I calculated the substitution energy, density of states near the Fermi level, distance to the site's neighbours and change in volume per atom of 7 nickel-doped crystals that contain palladium with r2SCAN+rVV10, using the unnamed plane-wave code, and the values are collected below.

```
crystal   crystal structure                      defect  substitution energy (eV)  DOS within 0.4 eV of the Fermi level (states/eV per atom)  mean distance to neighbours (Å)  change in volume (%)
InPd3                I4/mmm  Ni-doped, cell of 32 atoms                     0.703                                                      0.536                             2.77                -0.768
Y3Pd4                   R-3  Ni-doped, cell of 28 atoms                     1.266                                                      0.486                             2.87                -0.556
Au2PdSn3               R-3c  Ni-doped, cell of 24 atoms                     0.768                                                      0.352                             2.70                -1.171
Cu4Pd                  C2/m  Ni-doped, cell of 30 atoms                     0.527                                                      0.331                             2.52                -1.325
AlPd                  P2_13  Ni-doped, cell of 32 atoms                     0.778                                                      0.265                             2.73                -0.939
In7Pd3                Im-3m  Ni-doped, cell of 40 atoms                     0.960                                                      0.218                             2.71                -0.800
Pd2Si                 P-62m  Ni-doped, cell of 27 atoms                     0.312                                                      0.217                             2.32                -1.203
```

Crystals with a larger change in volume per atom mostly have a larger distance to the site's neighbours as well. This does not hold for Ni-doped In7Pd3 and Ni-doped AlPd. With -0.800 % against -0.939 %, Ni-doped In7Pd3 has the larger change in volume per atom, yet its distance to the site's neighbours is smaller: 2.71 Å against 2.73 Å. The largest distance to the site's neighbours I found is that of Ni-doped Y3Pd4 (2.87 Å). The smallest distance to the site's neighbours is that of Ni-doped Pd2Si (2.32 Å).

Defect energies here are for neutral defects, with atoms exchanged with the pure elements.